This report covers 10 crystals of space group P4mm. Their maximum zone-centre phonon frequency without LO shift and minimum optical phonon frequency were obtained from MACE-MPA-0 calculations carried out with MACE 0.3.16. The mean atomic mass is not a calculated property here. It is taken straight from the composition given by the formula.

\begin{tabular}{lrrr}
\hline
crystal & max. phonon at Γ, no LO shift (cm⁻¹) & mean atomic mass (u) & min. optical phonon at Γ (cm⁻¹) \\
\hline
K2TaVO6 & 924 & 40.61 & -232.8 \\
YSc4GaN6 & 596 & 35.21 & -197.5 \\
WTeO6 & 879 & 50.93 & -87.1 \\
SrCaTiRuO6 & 705 & 37.26 & -79.7 \\
LiLaZn4Ge4 & 224 & 69.79 & -30.3 \\
CoPd2RuSi8 & 350 & 49.79 & -27.8 \\
Ta4CBr & 550 & 135.95 & 38.8 \\
Ba2ZrHfAs4 & 262 & 105.51 & 39.1 \\
Al3CuPtIr & 345 & 88.63 & 63.5 \\
Ti2Mo2SiGe & 326 & 64.72 & 115.5 \\
\hline
\end{tabular}

Most crystals with a higher maximum zone-centre phonon frequency without LO shift show a lower minimum optical phonon frequency, but this holds as a tendency rather than a rule. The tendency does not hold for Al3CuPtIr and LiLaZn4Ge4. The maximum zone-centre phonon frequency without LO shift of Al3CuPtIr is higher, 345 cm⁻¹ compared with 224 cm⁻¹, but its minimum optical phonon frequency, 63.5 cm⁻¹, is higher than that of LiLaZn4Ge4, −30.3 cm⁻¹.

The maximum zone-centre phonon frequency without LO shift spans the range from 224 cm⁻¹ for LiLaZn4Ge4 to 924 cm⁻¹ for K2TaVO6. Averaged over the 3 crystals that contain oxygen, the maximum zone-centre phonon frequency without LO shift is 836 cm⁻¹. For the remaining crystals the average is 379 cm⁻¹. A word on the phonon table for those new to it: negative frequencies are how imaginary ones are written, and any structure that has them is not stable in this form.